### Results for crystals of space group Pm: lattice parameter c and minimum direct gap

We calculate the lattice parameter c and minimum direct gap of 6 crystals of space group Pm with HSE06, using VASP 6.6.1, and collect the values in the table below.

| crystal | c (Å) | minimum direct gap (eV) |
|---|---|---|
| Si5SnN8 | 7.84 | 4.832 |
| Ba4ClF7 | 8.58 | 7.501 |
| Si3Sn3N8 | 8.25 | 3.054 |
| SiGe5N8 | 7.96 | 4.230 |
| Ge4Te3Se | 5.99 | 0.659 |
| Ca4ClF7 | 8.29 | 7.350 |

Where the minimum direct gap is larger, the lattice parameter c is mostly larger too. Counter to this tendency, the lattice parameter c of Si5SnN8 (7.84 Å) is smaller than that of Si3Sn3N8 (8.25 Å), even though the minimum direct gap of Si5SnN8 is larger (4.832 eV vs 3.054 eV). Ba4ClF7 has the largest minimum direct gap in the table, at 7.501 eV, and Ge4Te3Se the smallest, at 0.659 eV.